### Computed maximum shift of a host atom and maximum gap near the Fermi level of point defects in crystals that contain gallium

This table covers 9 point defects in crystals that contain gallium. For each crystal it gives maximum shift of a host atom and maximum gap near the Fermi level, as calculated with r2SCAN in VASP 6.6.1.

| crystal | crystal structure | defect | max. shift of a host atom (Å) | max. gap near the Fermi level (eV) |
|---|---|---|---|---|
| Ga4Se3S | – | Se-on-Ga antisite (site 4 of 4), sheet, cell of 32 atoms | 0.468 | 0.90 |
| Sc3GaIn4N8 | P3m1 | In-on-Sc antisite (site 2 of 3), cell of 48 atoms | 0.130 | 1.12 |
| AlGa4As5 | R3m | Al-on-Ga antisite (site 3 of 4), cell of 40 atoms | 0.004 | 1.17 |
| GaAlN2 | R3m | N vacancy (next to 3 Al and 1 Ga), cell of 27 atoms | 0.056 | 2.54 |
| Sc3GaN4 | P4/mmm | Ga vacancy, cell of 31 atoms | 0.206 | 0.74 |
| CsGaS2 | C2/c | Cs vacancy, cell of 31 atoms | 0.307 | 3.75 |
| Ga2BiSe4 | P4/nnc | Bi vacancy, cell of 27 atoms | 1.412 | 1.43 |
| AlGaIn2O6 | P-6m2 | O vacancy (next to 1 Ga and 3 In), cell of 29 atoms | 0.162 | 0.91 |
| Ga4TeSeS2 | – | S vacancy (site 1 of 2), sheet, cell of 31 atoms | 0.316 | 1.12 |

Across this table, knowing the maximum shift of a host atom of a crystal says little about its maximum gap near the Fermi level. At 1.412 Å, the Bi vacancy in Ga2BiSe4 has the largest maximum shift of a host atom in the table. At the other end stands the Al-on-Ga antisite in AlGa4As5, with 0.004 Å.